The table lists 13 crystals of space group R3m with their volume per atom and net spin moment per atom, calculated with PBE in VASP. The mean atomic mass requires no calculation beyond the formula.

| crystal | volume per atom (Å³) | net moment per atom (μB) | mean atomic mass (u) |
|---|---|---|---|
| EuCO3 | 13.21 | 1.400 | 42.4 |
| Al2CoCu2 | 13.16 | 0.186 | 48.0 |
| Co3Si2SeS | 13.33 | 0.105 | 49.1 |
| LuFeCoO4 | 12.21 | 1.139 | 50.5 |
| LuGaFeO4 | 12.34 | 0.575 | 52.1 |
| Ca2MgCo9 | 14.19 | 1.116 | 52.9 |
| Ca3MgNi14 | 13.83 | 0.258 | 53.7 |
| AlNiCu3 | 12.40 | 0.052 | 55.3 |
| MnBiO3 | 12.98 | 0.800 | 62.4 |
| Ti2Fe9W | 12.38 | 1.291 | 65.2 |
| Y6FeCo2Ni15 | 14.45 | 0.278 | 66.1 |
| Hf3CrCo5Ni3 | 13.16 | 0.491 | 88.2 |
| Mn3CdTe4 | 33.31 | 1.875 | 98.5 |

Net spin moment per atom: maximum for Mn3CdTe4 (1.875 μB), minimum for AlNiCu3 (0.052 μB). No clear relation between the net spin moment per atom and the mean atomic mass is seen in this table. Mean net spin moment per atom: 0.270 μB for the 4 crystals that contain nickel, 0.943 μB for all others.